**Table of defect formation energy, maximum atomic spin moment and gap between filled and empty levels for point defects in crystals that contain sulfur**

The defect formation energy, maximum atomic spin moment and gap between filled and empty levels of 9 point defects in crystals that contain sulfur were calculated with r2SCAN. The program was GPAW. The results are in the table.

| crystal | crystal structure | defect | defect formation energy (eV) | max. spin moment of an atom (μB) | gap between filled and empty levels (eV) |
|---|---|---|---|---|---|
| Na3AgS2 | Ibam | S-on-Ag antisite, cell of 24 atoms | 1.269 | 0.252 | 0.46 |
| AlInS3 | P6_3/mmc | In vacancy, cell of 29 atoms | 5.527 | 0.295 | 0.00 |
| Mg2BeSeS2 | P3m1 | Be vacancy, cell of 23 atoms | 4.052 | 0.345 | 0.21 |
| PbSnS2 | Amm2 | S-on-Pb antisite, cell of 24 atoms | 2.813 | 0.554 | 0.10 |
| MoS2 | – | Mo-on-S antisite, sheet, cell of 36 atoms | 8.134 | 1.981 | 0.51 |
| Pb5Se2S3 | R-3m | Pb vacancy (site 2 of 3), cell of 29 atoms | 2.423 | 0.000 | 0.00 |
| AgGaS2 | I-42d | Ag vacancy, cell of 31 atoms | 1.141 | 0.050 | 0.00 |
| ReTeS | F-43m | Re-on-S antisite, cell of 24 atoms | 5.196 | 2.262 | 0.00 |
| Sn2SeS3 | Imm2 | S vacancy (site 1 of 3), cell of 23 atoms | 2.253 | 0.000 | 0.00 |

Split the table in two. The 3 crystals that contain selenium have a mean maximum atomic spin moment of 0.115 μB. The rest have 0.899 μB. Crystals with a larger maximum atomic spin moment mostly have a higher defect formation energy as well. Not every pair follows the trend. Take the S-on-Ag antisite in Na3AgS2 and the Pb vacancy in Pb5Se2S3, with a maximum atomic spin moment of 0.252 μB and 0.000 μB. The defect formation energy values are 1.269 eV and 2.423 eV. So the defect formation energy of the S-on-Ag antisite in Na3AgS2 is lower, against the trend. Another exception is the S-on-Pb antisite in PbSnS2 compared with the In vacancy in AlInS3. Its maximum atomic spin moment is larger: 0.554 μB, while the In vacancy in AlInS3 has 0.295 μB. Still, its defect formation energy of 2.813 eV is lower than the 5.527 eV of the In vacancy in AlInS3.